### Results for crystals of three elements: elastic constant C13, elastic constant C12 and minimum optical phonon frequency

Calculated values of elastic constant C13, elastic constant C12 and minimum optical phonon frequency are given for 10 crystals of three elements. All calculations were carried out in UPET 0.3.1 at the PET-OMat-S level.

```
crystal   structure  C13 (GPa)  C12 (GPa)  min. optical phonon at Γ (cm⁻¹)
Na4HgSb2       R-3m        4.8        8.0                             22.5
Hf5VC4        P-3m1       54.8       76.5                            -31.6
ZrCu2Si2     I4/mmm      101.6      102.0                            146.2
Co2NiRu        P3m1      121.3      149.1                            113.1
Ti2NiSi6     I4/mmm       89.6       75.3                            133.0
NbNiGe       P6_3mc      118.7      125.9                            136.9
Hf2AgSb3      P-4m2       61.3       79.7                             53.9
Co10NiPd       P3m1       77.2      113.4                             38.1
Ta2NbN3       P-62c      163.9      217.1                            155.8
Hf3C2N       I4/mmm      106.5      149.9                            131.7
```

The minimum optical phonon frequency and the elastic constant C13 largely increase together: the higher the elastic constant C13, the higher the minimum optical phonon frequency in most cases. One deviation is found for Co2NiRu and ZrCu2Si2. The elastic constant C13 is 121.3 GPa for Co2NiRu and 101.6 GPa for ZrCu2Si2, while the minimum optical phonon frequency is 113.1 cm⁻¹ and 146.2 cm⁻¹, so the minimum optical phonon frequency of Co2NiRu is lower despite its higher elastic constant C13.

A negative value in the frequency column is to be read as an imaginary frequency. It follows that the structure is not stable in this form.